## Crystals of three elements: computed elastic constant C44 and longitudinal speed of sound

The table lists elastic constant C44 and longitudinal speed of sound for 18 crystals of three elements, calculated at the SevenNet-0+D3(BJ) level with SevenNet 0.13.0.

```
crystal,structure,C44 (GPa),longitudinal speed of sound (km/s)
ZrSi5N8,F-43m,115.98,9.82
Lu4Ti3O12,R-3,106.89,5.72
Al3InO6,R3,91.08,8.13
ZrCdO3,R3c,64.23,6.21
AlIn3O6,R3,62.73,6.21
Sc3BiO6,R3,61.75,6.23
ScIn3O6,P-3m1,53.64,6.04
ScInO3,R3m,49.48,6.63
CdTiO3,R3c,42.98,5.78
Ru4SiGe3,R3,32.69,4.58
AlGa4As5,R3m,24.77,4.57
HfPdGe,half-Heusler,23.89,3.95
MgCdS2,R3m,15.32,4.84
MgHgTe2,P3m1,7.91,2.97
MgCdTe2,R3m,7.56,3.24
ZrHf3Se8,P-42m,6.91,4.01
Li3PSe4,I-42m,5.57,3.06
CsPbI3,cubic perovskite,1.88,2.25
```

A higher longitudinal speed of sound generally goes with a higher elastic constant C44 across these crystals. Compare ScInO3 with Lu4Ti3O12: the longitudinal speed of sound is 6.63 km/s against 5.72 km/s, while the elastic constant C44 is 49.48 GPa against 106.89 GPa, so the elastic constant C44 of ScInO3 is lower despite its higher longitudinal speed of sound. A close longitudinal speed of sound, 5.72 km/s against 5.78 km/s, does not give Lu4Ti3O12 and CdTiO3 a close elastic constant C44, which is 106.89 GPa against 42.98 GPa.